### Young's modulus, mean nearest-neighbour distance and band gap of crystals of space group C2/m

Here we have 8 crystals of space group C2/m, and the table gives their Young's modulus, mean nearest-neighbour distance and band gap as we calculate them with r2SCAN+D3(BJ) in the unnamed code.

```
crystal     Young's modulus (GPa)  mean nearest-neighbour distance (Å)  band gap (eV)
La2AlGaO6                     164                                2.010            4.4
Sc4AlGaN6                     374                                2.133            1.1
NbMoS4                         84                                2.418            0.0
ZrHf2Se2S4                     61                                2.568            1.1
TiSn2Te2S4                     42                                2.579            0.0
CdHgCl4                        22                                2.649            2.8
LiAsBr4                        26                                2.654            2.2
LiAsI4                         25                                2.883            1.6
```

If we scan the Young's modulus column, Sc4AlGaN6 comes out on top and CdHgCl4 ends up at the bottom. The table shows a clear tendency. Crystals whose Young's modulus is higher mostly have a mean nearest-neighbour distance that is smaller. Sc4AlGaN6 breaks this: its Young's modulus is 374 GPa against 164 GPa for La2AlGaO6, so it has the higher Young's modulus, yet its mean nearest-neighbour distance of 2.133 Å is larger than the 2.010 Å of La2AlGaO6.